Using VASP with PBE, I obtained density and volume per atom for 12 crystals of space group P3m1. These are listed in the table. I did not calculate the mean atomic mass. It is taken from the formula of each crystal.

```
crystal,density (g/cm³),mean atomic mass (u),volume per atom (Å³)
Bi3Te2S,6.1,152.4,41.2
Bi2Se3,6.8,131.0,31.9
La2O,6.0,97.9,26.9
SiSn2,4.8,88.5,30.8
Ga2SbAs,5.2,84.0,26.9
Ga3SbAs2,5.1,80.1,25.9
HfSiF,6.1,75.2,20.4
Ga3As4Se,4.8,73.5,25.6
MgSn2N2,5.0,57.9,19.1
GaB2As3,5.2,52.7,17.0
Ga4P3N,4.3,48.2,18.6
ZnBe3Se,3.9,34.3,14.6
```

As a rule, the mean atomic mass is higher where the volume per atom is larger, though not in every case. SiSn2 and La2O are an exception. SiSn2 has the larger volume per atom (30.8 Å³ against 26.9 Å³). Yet its mean atomic mass is lower, at 88.5 u against 97.9 u. The largest value of volume per atom in this set, 41.2 Å³, is that of Bi3Te2S. The smallest, 14.6 Å³, is that of ZnBe3Se.

I keep in mind that PBE usually gives slightly too large volumes and therefore slightly too low densities.